The table below lists the defect formation energy and density of states near the Fermi level of 9 molybdenum vacancies, all calculated with PBE in SIESTA.

| crystal | crystal structure | defect | defect formation energy (eV) | DOS within 0.4 eV of the Fermi level (states/eV per atom) |
|---|---|---|---|---|
| WMoN2 | P6_3/mmc | Mo vacancy, cell of 31 atoms | -0.56 | 0.4 |
| WMo3N4 | P-3m1 | Mo vacancy (site 1 of 2), cell of 31 atoms | 0.77 | 0.4 |
| Ti3Al2MoN2 | P3m1 | Mo vacancy, cell of 31 atoms | 1.22 | 0.5 |
| AlMo4P2C | P-3m1 | Mo vacancy (next to 3 P), cell of 31 atoms | 1.26 | 0.7 |
| ZrMoTe8 | P422 | Mo vacancy, cell of 39 atoms | 1.73 | 0.4 |
| Mo2N | P6_3/mmc | Mo vacancy, cell of 23 atoms | 2.46 | 0.7 |
| TaMoN | P4/nmm | Mo vacancy, cell of 23 atoms | 3.17 | 0.4 |
| TiCrMo2B4 | Amm2 | Mo vacancy, cell of 23 atoms | 3.54 | 0.5 |
| WMoSi4 | P4/mmm | Mo vacancy, cell of 23 atoms | 3.97 | 0.2 |

At the top end of the defect formation energy range sits the Mo vacancy in WMoSi4 with 3.97 eV, and at the bottom end sits the Mo vacancy in WMoN2 with -0.56 eV. For these crystals, density of states near the Fermi level and defect formation energy do not follow each other in any clear way.